Each row of the table is one of 10 crystals of space group Pm. The columns give formation energy, Debye temperature, Poisson's ratio and volume per atom, calculated with PET-OMAD-S+D3(BJ) and the program UPET 0.3.1.

```
crystal	formation energy (eV/atom)	elastic Debye temperature (K)	Poisson's ratio	volume per atom (Å³)
Mg3ZnCd4S8	-0.994	246.4	0.3801	22.51
SiGePbN4	-0.028	417.4	0.3241	12.60
Ga4In4As7P	-0.188	267.5	0.2976	24.20
Ga4In4AsP7	-0.238	321.4	0.2939	22.30
Y2Sc4GaInN8	-1.595	651.0	0.2518	11.59
ZrSi7C8	-0.174	857.6	0.2512	10.84
Si7PbC8	0.015	802.0	0.2198	10.98
Zr3HfPb4S12	-1.285	249.2	0.2155	21.38
Si7SnC8	-0.120	927.6	0.2040	10.79
Si7GeC8	-0.224	1037.6	0.1820	10.35
```

Of all the crystals, Mg3ZnCd4S8 has the highest Poisson's ratio, with 0.3801. At the other end stands Si7GeC8, with 0.1820. Next we compare the Poisson's ratio with the volume per atom. Crystals with a higher Poisson's ratio mostly have a larger volume per atom as well.

An exception to the trend: SiGePbN4 has a higher Poisson's ratio than Ga4In4AsP7 (0.3241 against 0.2939), but a smaller volume per atom (12.60 Å³ against 22.30 Å³). Two crystals can match in the Poisson's ratio and still differ in the volume per atom. For Si7PbC8 and Zr3HfPb4S12 the Poisson's ratios are 0.2198 and 0.2155. The volumes per atom are 10.98 Å³ and 21.38 Å³. Take Si7GeC8 0.1820, Si7SnC8 0.2040, Si7PbC8 0.2198. From one member to the next, a single element is replaced by the one below it in its group. Each step increases the Poisson's ratio.